For 13 crystals that contain indium we calculated the minimum direct gap, formation energy and volume per atom with r2SCAN, using VASP, and the results are collected in the following table. Not every crystal in this set is necessarily one that can be made. Calculations like these do not settle that question, and some of the entries exist only on paper.

| crystal | structure | minimum direct gap (eV) | formation energy (eV/atom) | volume per atom (Å³) |
|---|---|---|---|---|
| Sc4InN5 | I4/m | 1.840 | -1.740 | 11.7 |
| YScAlInN4 | Cm | 2.197 | -1.253 | 12.1 |
| YAl3InN5 | Imm2 | 2.007 | -1.078 | 10.5 |
| YAl2InN4 | P2/m | 2.018 | -1.051 | 10.9 |
| YAlInN3 | P3m1 | 2.399 | -0.961 | 11.9 |
| YAlInN3 | Imm2 | 1.852 | -0.957 | 12.0 |
| Al3Ga2In3N8 | Pm | 1.550 | -0.774 | 12.5 |
| InAgSeS | I2_12_12_1 | 0.620 | -0.554 | 26.2 |
| In2TeS | Fmmm | 0.201 | -0.450 | 30.2 |
| ScIn5N6 | P31m | 0.992 | -0.421 | 15.4 |
| GaIn2P3 | Imm2 | 1.274 | -0.405 | 23.8 |
| GaIn2As2P | I-4m2 | 0.503 | -0.391 | 25.6 |
| In2H2C | I-4m2 | 1.324 | 0.646 | 18.4 |

On the whole, the volume per atom goes down as the minimum direct gap goes up: where the minimum direct gap is larger, the volume per atom tends to be smaller. The tendency does not hold everywhere. Compare YScAlInN4 and Sc4InN5: the minimum direct gap is 2.197 eV for YScAlInN4 and 1.840 eV for Sc4InN5, while the volume per atom is 12.1 Å³ for YScAlInN4 and 11.7 Å³ for Sc4InN5, so the volume per atom of YScAlInN4 is larger. The largest minimum direct gap belongs to YAlInN3 (P3m1) (2.399 eV). The smallest minimum direct gap belongs to In2TeS (0.201 eV). The 8 crystals that contain nitrogen have a mean minimum direct gap of 1.857 eV, the others one of 0.784 eV.